### A table of crystals of three elements with their mean nearest-neighbour distance, net spin moment per atom, density and formation energy

Below are 8 crystals of three elements. Their mean nearest-neighbour distance, net spin moment per atom, density and formation energy come from LDA calculations carried out in SIESTA 5.4.2. With LDA, calculated volumes are usually slightly too small, and the densities correspondingly slightly too high.

```json
[
  {"crystal": "MnCr3Te4 (P2/m)", "mean nearest-neighbour distance (Å)": 2.73, "net moment per atom (μB)": 1.710, "density (g/cm³)": 7.357, "formation energy (eV/atom)": 0.17},
  {"crystal": "TiPtTe4 (P2/m)", "mean nearest-neighbour distance (Å)": 2.72, "net moment per atom (μB)": 0.000, "density (g/cm³)": 8.183, "formation energy (eV/atom)": -0.41},
  {"crystal": "FeOs2Sn (Heusler)", "mean nearest-neighbour distance (Å)": 2.67, "net moment per atom (μB)": 0.884, "density (g/cm³)": 15.791, "formation energy (eV/atom)": 0.50},
  {"crystal": "NiPd2Pt2 (Cm)", "mean nearest-neighbour distance (Å)": 2.66, "net moment per atom (μB)": 0.300, "density (g/cm³)": 16.073, "formation energy (eV/atom)": 0.00},
  {"crystal": "Ni2PdPt2 (Cm)", "mean nearest-neighbour distance (Å)": 2.58, "net moment per atom (μB)": 0.443, "density (g/cm³)": 15.793, "formation energy (eV/atom)": -0.01},
  {"crystal": "YMoSe3 (P3m1)", "mean nearest-neighbour distance (Å)": 2.54, "net moment per atom (μB)": 0.196, "density (g/cm³)": 5.546, "formation energy (eV/atom)": -0.76},
  {"crystal": "Hf3VO8 (C222)", "mean nearest-neighbour distance (Å)": 1.97, "net moment per atom (μB)": 0.083, "density (g/cm³)": 7.772, "formation energy (eV/atom)": -3.67},
  {"crystal": "ZnNi2O4 (spinel)", "mean nearest-neighbour distance (Å)": 1.92, "net moment per atom (μB)": 0.268, "density (g/cm³)": 6.224, "formation energy (eV/atom)": -1.34}
]
```

Among these crystals, TiPtTe4 has the smallest net spin moment per atom, 0.000 μB, while that of MnCr3Te4 is largest, 1.710 μB. A higher formation energy tends to go with a larger net spin moment per atom in this table. The tendency does not hold for TiPtTe4 and ZnNi2O4. Although TiPtTe4 has the higher formation energy, -0.41 eV/atom compared with -1.34 eV/atom, its net spin moment per atom of 0.000 μB is smaller than the 0.268 μB of ZnNi2O4.